The table below gives the density of states near the Fermi level and change in volume per atom of 11 point defects in crystals that contain zirconium, all calculated with PBEsol in VASP 6.6.1.

```json
[
  {"crystal": "Zr2N", "crystal structure": "P4_2/mnm", "defect": "S-doped, cell of 24 atoms", "DOS within 0.4 eV of the Fermi level (states/eV per atom)": 0.5, "change in volume (%)": 3.557},
  {"crystal": "ZrAlMoN3", "crystal structure": "I4mm", "defect": "6.67% S", "DOS within 0.4 eV of the Fermi level (states/eV per atom)": 0.4, "change in volume (%)": 3.344},
  {"crystal": "Zr4HfCN4", "crystal structure": "R3m", "defect": "8.33% P", "DOS within 0.4 eV of the Fermi level (states/eV per atom)": 0.3, "change in volume (%)": 3.282},
  {"crystal": "Zr4TiN5", "crystal structure": "R-3m", "defect": "6.67% S", "DOS within 0.4 eV of the Fermi level (states/eV per atom)": 0.4, "change in volume (%)": 3.163},
  {"crystal": "Zr4CN3", "crystal structure": "Pm-3m", "defect": "6.25% Pb", "DOS within 0.4 eV of the Fermi level (states/eV per atom)": 0.3, "change in volume (%)": 2.317},
  {"crystal": "ZrHfTiN3", "crystal structure": "P3m1", "defect": "C-doped, cell of 24 atoms", "DOS within 0.4 eV of the Fermi level (states/eV per atom)": 0.3, "change in volume (%)": 0.692},
  {"crystal": "Zr2HfTi2N5", "crystal structure": "R-3m", "defect": "6.67% C", "DOS within 0.4 eV of the Fermi level (states/eV per atom)": 0.3, "change in volume (%)": 0.439},
  {"crystal": "ZrHf2TiN4", "crystal structure": "Cmmm", "defect": "6.25% O", "DOS within 0.4 eV of the Fermi level (states/eV per atom)": 0.4, "change in volume (%)": 0.038},
  {"crystal": "Zr4AlPb", "crystal structure": "P-6m2", "defect": "Hf-doped, cell of 36 atoms", "DOS within 0.4 eV of the Fermi level (states/eV per atom)": 0.8, "change in volume (%)": -0.131},
  {"crystal": "ZrMn4Al8", "crystal structure": "I4/mmm", "defect": "12.5% Ga", "DOS within 0.4 eV of the Fermi level (states/eV per atom)": 0.7, "change in volume (%)": -0.152},
  {"crystal": "ZrHfN2", "crystal structure": "Pmma", "defect": "25% W", "DOS within 0.4 eV of the Fermi level (states/eV per atom)": 0.3, "change in volume (%)": -1.992}
]
```

S-doped Zr2N has the largest change in volume per atom in the table, at 3.557 %, and ZrHfN2 with 25% W the smallest, at -1.992 %. I can't see any clear relation between change in volume per atom and density of states near the Fermi level in this table.